Crystals of two elements: transverse speed of sound, shear modulus, bulk modulus and longitudinal speed of sound

The following 7 crystals of two elements are listed with their transverse speed of sound, shear modulus, bulk modulus and longitudinal speed of sound, as calculated in MACE 0.3.16 with MACE-MPA-0.

| crystal | structure | transverse speed of sound (km/s) | shear modulus (GPa) | bulk modulus (GPa) | longitudinal speed of sound (km/s) |
|---|---|---|---|---|---|
| YPb3 | Cu3Au type | 1.11 | 12.4 | 48.24 | 2.530 |
| Hf3Pt | Pm-3n | 1.23 | 23.3 | 133.46 | 3.268 |
| YZr3 | Cu3Au type | 2.31 | 32.2 | 74.05 | 4.412 |
| TiCu2 | P6/mmm | 2.65 | 50.0 | 147.25 | 5.476 |
| NiPd | P4mm | 2.58 | 68.9 | 176.96 | 5.099 |
| Pd3Ir | Cu3Au type | 2.35 | 78.6 | 202.85 | 4.654 |
| Ti2N | rutile | 4.80 | 113.9 | 206.02 | 8.516 |

Ranking the crystals by transverse speed of sound gives the same ranking as by longitudinal speed of sound, with no exception. The highest longitudinal speed of sound belongs to Ti2N, at 8.516 km/s. The lowest belongs to YPb3, at 2.530 km/s.